### Density, band gap and lattice parameter a of crystals with the cubic perovskite structure

This table covers 8 crystals with the cubic perovskite structure. The columns give density, band gap and lattice parameter a, calculated with rVV10 using VASP. The mean atomic mass comes directly from the formula, not from the calculations.

```
crystal  density (g/cm³)  band gap (eV)  mean atomic mass (u)  a (Å)
BaSiO3              6.23           0.85                 42.68  3.846
PbTiO3              8.00           1.61                 60.61  3.977
BaTiO3              5.89           1.71                 46.64  4.036
SnPbO3              8.78           0.89                 74.78  4.135
HfPbO3              9.98           2.30                 86.74  4.164
BaSnO3              6.84           0.28                 60.81  4.194
PbZrO3              7.78           2.21                 69.28  4.197
TlPbI3              5.29           1.28                158.46  6.288
```

Crystals with a larger lattice parameter a mostly have a higher mean atomic mass as well. BaSnO3 and SnPbO3 go against the tendency. The lattice parameter a is larger for BaSnO3, at 4.194 Å against 4.135 Å. Its mean atomic mass is still lower, at 60.81 u against 74.78 u. Of all entries, TlPbI3 has the largest lattice parameter a (6.288 Å). BaSiO3 has the smallest (3.846 Å).